The table below lists the Young's modulus, Poisson's ratio and bulk modulus of 10 crystals of space group P6_3/mmc, calculated with PET-OMat-S in UPET 0.3.1.

| crystal | Young's modulus (GPa) | Poisson's ratio | bulk modulus (GPa) |
|---|---|---|---|
| C | 1107 | 0.0673 | 426.3 |
| RuMoN2 | 302 | 0.3230 | 284.7 |
| AlMo4C3 | 295 | 0.2693 | 212.9 |
| AlN | 298 | 0.2508 | 199.5 |
| Ti3TaC2 | 155 | 0.3486 | 170.2 |
| Ni2Sn | 109 | 0.3795 | 150.4 |
| Hf3Ta2Si | 151 | 0.3108 | 132.9 |
| CeIrAs | 54 | 0.4275 | 124.7 |
| GdAlCu | 82 | 0.2987 | 68.2 |
| ScSb | 33 | 0.3949 | 51.8 |

In most cases, the crystals with the higher Young's modulus showed the lower Poisson's ratio. The trend did not hold for Ti3TaC2 and GdAlCu: Ti3TaC2 had the higher Young's modulus (155 GPa, against 82 GPa for GdAlCu), but its Poisson's ratio, 0.3486, was higher than that of GdAlCu, 0.2987. The trend also failed for RuMoN2 and AlMo4C3. Although RuMoN2 had a higher Young's modulus than AlMo4C3 (302 GPa vs. 295 GPa), the Poisson's ratio of RuMoN2 (0.3230) was higher than that of AlMo4C3 (0.2693). The 3 crystals that contain carbon had a mean Poisson's ratio of 0.2284, the others one of 0.3407. CeIrAs came out with the highest Poisson's ratio, 0.4275, while C had the lowest Poisson's ratio, 0.0673.